Here we have 17 point defects in crystals that contain silicon, and for each one the table lists the change in volume per atom and distance to the site's neighbours, which we calculated with MACE-MPA-0 in MACE.

```
crystal     crystal structure                      defect  change in volume (%)  mean distance to neighbours (Å)
Si3Ge2C                    Cm   P-doped, cell of 36 atoms                   3.9                             2.36
SiSn3O8                   R-3  Bi-doped, cell of 24 atoms                   3.7                             2.31
TiTaSi2C4                P3m1  Pb-doped, cell of 32 atoms                   2.7                             2.26
Y2SiGeO7                   Cm  Cl-doped, cell of 33 atoms                   2.4                             2.21
Si5GeN8                    Pm   S-doped, cell of 42 atoms                   2.3                             2.11
Ta2Si3C5                 P3m1                       20% B                   1.9                             2.18
ZrTiSi4                  F222  In-doped, cell of 36 atoms                   1.6                             2.96
LaIrSi3                  I4mm  Ba-doped, cell of 25 atoms                   1.3                             3.33
Si3N4                   Fd-3m  Ge-doped, cell of 28 atoms                   1.2                             1.97
Si2N2O                 Cmc2_1   C-doped, cell of 30 atoms                   0.8                             1.77
MoSiGe                   I4mm  Ga-doped, cell of 27 atoms                   0.7                             2.71
Si2GeSn                 P-4m2                    6.25% Al                   0.6                             2.57
TiPd2MoSi4             P4/mmm  Li-doped, cell of 32 atoms                   0.6                             2.83
WSi2                   I4/mmm  Ta-doped, cell of 27 atoms                   0.5                             2.63
SiGe                       Cm                      10% As                  −0.3                             2.47
Si13Ge                    R3m                     2.56% P                  −0.6                             2.35
SiGeO4                P-42_1m  Al-doped, cell of 24 atoms                  −1.0                             1.90
```

Among these crystals, Ba-doped LaIrSi3 has the largest distance to the site's neighbours, 3.33 Å, while C-doped Si2N2O has the smallest, 1.77 Å. So here the distance to the site's neighbours doesn't follow the change in volume per atom in any obvious way. Averaged over the 3 crystals that contain nitrogen, the distance to the site's neighbours is 1.95 Å, while the others come to 2.50 Å.